The table lists work function and density of states near the Fermi level for 12 films with (0001) faces, calculated with PBE in VASP 6.6.1.

| crystal | crystal structure | film | work function (eV) | DOS within 0.2 eV of the Fermi level (states/eV per atom) |
|---|---|---|---|---|
| Ni(0001) | hcp | 10.2 Å | 5.07 | 2.07 |
| Co(0001) | P6_3/mmc | 18.2 Å | 4.92 | 0.90 |
| GaRu3(0001) | P6_3/mmc | 6.5 Å | 4.75 | 1.21 |
| TaGe2(0001) | P6_222 | 13.6 Å | 4.38 | 0.62 |
| Pt2Si3(0001) | P6_3/mmc | 12.1 Å | 4.34 | 0.31 |
| In3Ni2(0001) | P-3m1 | 16.1 Å | 4.16 | 0.42 |
| In3Sn2(0001) | – | 14 Å, Sn at the surface | 4.08 | 0.55 |
| Hf5Sn6Pb4(0001) | – | 13 Å, Pb at the surface | 3.92 | 0.72 |
| In(0001) | P6_3/mmc | 8.3 Å | 3.92 | 0.57 |
| Pb(0001) | hcp | 17.9 Å | 3.75 | 0.53 |
| Li2AgP(0001) | P6_3/mmc | 11.5 Å | 2.07 | 0.07 |
| Li2AuP(0001) | P6_3/mmc | 7.8 Å | 1.81 | 0.09 |

As a rule, though not without exceptions, the work function is larger for crystals whose density of states near the Fermi level is higher. The tendency does not hold for Hf5Sn6Pb4(0001) and Pt2Si3(0001). Although the density of states near the Fermi level of Hf5Sn6Pb4(0001) is higher (0.72 states/eV per atom compared with 0.31 states/eV per atom), its work function of 3.92 eV is smaller than the 4.34 eV of Pt2Si3(0001). In work function, the table spans from Li2AuP(0001), at 1.81 eV, up to Ni(0001), at 5.07 eV.